Calculated distance to the site's neighbours and change in volume per atom of lanthanum-doped crystals

The table gives the distance to the site's neighbours and change in volume per atom calculated for 9 lanthanum-doped crystals. The calculations were performed with VASP 6.6.1 at the PBE level.

```
crystal,crystal structure,defect,mean distance to neighbours (Å),change in volume (%)
Zn3CdO4,P-4m2,"La-doped, cell of 32 atoms",2.2847,2.355
LuY3O6,R3,"La-doped, cell of 30 atoms",2.4463,1.383
K,bcc,"La-doped, cell of 32 atoms",4.4204,-2.450
CsHgF3,cubic perovskite,"La-doped, cell of 35 atoms",2.3138,3.959
Zr2TiSiO8,I-4m2,"La-doped, cell of 36 atoms",2.4157,3.810
BaSrNb2O6,Fm-3m,"La-doped, cell of 40 atoms",2.8598,0.154
HfO2,P4_2/nmc,"La-doped, +0.75% biaxial strain in the (001) plane, cell of 24 atoms",2.4046,4.790
Y2MgGe2,P4/mbm,"La-doped, cell of 30 atoms",3.4302,1.390
MgZnO2,P3m1,"La-doped, −1% biaxial strain in the (0001) plane, cell of 36 atoms",2.2641,2.674
```

On the whole, crystals with a larger change in volume per atom are found to have a smaller distance to the site's neighbours. Contrary to this tendency, La-doped HfO2 has a larger change in volume per atom than La-doped MgZnO2 (4.790 % against 2.674 %), while its distance to the site's neighbours is larger (2.4046 Å against 2.2641 Å).